For each of 6 point defects in crystals that contain zinc, the workflow calculated the maximum gap near the Fermi level and maximum atomic spin moment with HSE06+D3(BJ), using the unnamed code. The results are collected in the following table. The structures used here were relaxed beforehand with PBEsol, a separate method from the one used for the properties.

```
crystal,crystal structure,defect,max. gap near the Fermi level (eV),max. spin moment of an atom (μB)
Zn2AsHO5,P-1,"Si-doped, cell of 36 atoms",3.93,0.3
MgZnO2,C2/m,"Mg vacancy, cell of 47 atoms",3.67,0.2
ZnSi2SnO7,C2,"B-doped, cell of 33 atoms",2.78,0.4
ScZnInO4,R3m,"Zn vacancy, cell of 48 atoms",2.69,0.4
Mg2Zn3CdO6,R3,"Zn vacancy, cell of 23 atoms",1.68,0.6
Zn3HgS4,P-4m2,"Bi-doped, +1.2% biaxial strain in the (001) plane, cell of 32 atoms",0.49,0.2
```

Within this set of crystals, the maximum gap near the Fermi level does not depend on the maximum atomic spin moment in any evident manner. Of the crystals in the table, Si-doped Zn2AsHO5 has the largest maximum gap near the Fermi level, at 3.93 eV, and Bi-doped Zn3HgS4 the smallest maximum gap near the Fermi level, at 0.49 eV.